## Films with (001) faces, with calculated electron affinity, band gap and ionisation energy

This table lists the electron affinity, band gap and ionisation energy of 9 films with (001) faces. All values were calculated with HSE06@PBE in GPAW. The atomic positions and cell shapes were taken from a prior relaxation with PBE.

```
crystal       crystal structure             film  electron affinity (eV)  band gap (eV)  ionisation energy (eV)
ZnF2(001)                rutile            6.3 Å                   4.094            6.2                    10.3
ZrGeO4(001)              I4_1/a           10.7 Å                   3.268            5.6                     8.8
MgSiO3(001)                C2/c            9.9 Å                   2.776            4.8                     7.5
Ag2CO3(001)              P2_1/m           15.0 Å                   5.151            2.1                     7.3
MgO(001)              rock salt           12.8 Å                   1.406            5.1                     6.5
ZnP2(001)                P2_1/c           11.2 Å                   4.737            0.9                     5.6
Zn2As3I(001)               C2/c            3.9 Å                   3.615            1.8                     5.4
SiGe2(001)                 Cmcm  6.6 Å, H-capped                   3.506            1.4                     4.9
PbS(001)              rock salt           12.1 Å                   3.054            1.8                     4.9
```

As a rule, the ionisation energy is higher where the band gap is larger. This is a tendency, not a strict law. PbS(001) and ZnP2(001) go against this tendency. PbS(001) has the larger band gap of the two (1.8 eV against 0.9 eV), yet its ionisation energy (4.9 eV) is lower than that of ZnP2(001) (5.6 eV). Of the crystals listed, ZnF2(001) has the largest band gap (6.2 eV) and ZnP2(001) the smallest (0.9 eV).